# Calculated maximum atomic spin moment, degree of spin polarisation near the Fermi level and density of states near the Fermi level of crystals that contain vanadium

For 14 crystals that contain vanadium, the table gives maximum atomic spin moment, degree of spin polarisation near the Fermi level and density of states near the Fermi level. The values come from PBE calculations that I run in VASP. These values use structures that I first relax with PBEsol. The mean atomic mass is taken from the formula, not from the calculations.

| crystal | max. spin moment of an atom (μB) | degree of spin polarisation (%) | mean atomic mass (u) | DOS within 0.2 eV of the Fermi level (states/eV per atom) |
|---|---|---|---|---|
| V6GaGe (Pm-3) | 0.2 | 14.24 | 56.00 | 1.550 |
| VMnB (Fmmm) | 0.5 | 0.48 | 38.90 | 0.913 |
| VPb3 (Pm-3n) | 2.6 | 21.56 | 168.14 | 0.820 |
| TiVCu3Pb3 (P4mm) | 2.0 | 38.00 | 113.88 | 0.781 |
| VMnSbAs (P3m1) | 2.8 | 10.26 | 75.64 | 0.713 |
| Zr2VRu3Si3 (Amm2) | 0.9 | 16.66 | 68.98 | 0.617 |
| YVO3 (Imma) | 1.8 | 99.80 | 37.57 | 0.532 |
| LuVO3 (Imma) | 1.8 | 99.89 | 54.78 | 0.528 |
| VRuO3 (R32) | 1.1 | 78.25 | 40.00 | 0.516 |
| VO2 (P4_2/mnm) | 1.0 | 91.55 | 27.65 | 0.483 |
| VBO3 (R-3c) | 1.9 | 100.00 | 21.95 | 0.393 |
| Sr2VSnS6 (P-3m1) | 1.1 | 94.66 | 53.73 | 0.337 |
| Sr2VO4 (I4/mmm) | 0.7 | 82.54 | 41.45 | 0.316 |
| VMn2FeO6 (P4/mmm) | 4.5 | 58.28 | 31.27 | 0.300 |

VMn2FeO6 has the lowest density of states near the Fermi level, 0.300 states/eV per atom, and V6GaGe the highest, 1.550 states/eV per atom. Crystals with a higher degree of spin polarisation near the Fermi level mostly have a lower density of states near the Fermi level, though not without exception. LuVO3 and VMn2FeO6 go against this: LuVO3 has the higher degree of spin polarisation near the Fermi level (99.89 % against 58.28 %), yet its density of states near the Fermi level is higher, 0.528 states/eV per atom against 0.300 states/eV per atom.